Table of net spin moments per atom for crystals that contain oxygen

The net spin moments per atom in this table belong to 9 crystals that contain oxygen and result from calculations with PBEsol in GPAW. You do not need a calculation for the mean atomic mass, since the formula already gives it.

| crystal | structure | mean atomic mass (u) | net moment per atom (μB) |
|---|---|---|---|
| TiAl3O6 | R3 | 22.48 | 0.100 |
| Al2CoNiO6 | R3 | 26.76 | 0.100 |
| Mn2ZnO4 | I4_1/amd | 34.18 | 1.143 |
| Fe2Se3O9 | P6_3/m | 35.19 | 0.714 |
| Nb3VO8 | C222 | 38.14 | 0.049 |
| Co3TeO6 | R-3 | 40.04 | 0.900 |
| HfMnO3 | R3c | 56.29 | 1.000 |
| Ba2NbRuO6 | Pmmm | 56.46 | 0.094 |
| AlFeBi2O6 | R3 | 59.68 | 0.500 |

The mean atomic mass and the net spin moment per atom show no clear relation in this table. Compare HfMnO3 with Ba2NbRuO6. Their mean atomic masses almost match, at 56.29 u and 56.46 u, while their net spin moments per atom differ clearly, at 1.000 μB and 0.094 μB. Averaged over the 3 crystals that contain aluminium, the net spin moment per atom comes to 0.233 μB. The other crystals give a mean of 0.650 μB. The net spin moment per atom is largest for Mn2ZnO4, at 1.143 μB, and smallest for Nb3VO8, at 0.049 μB.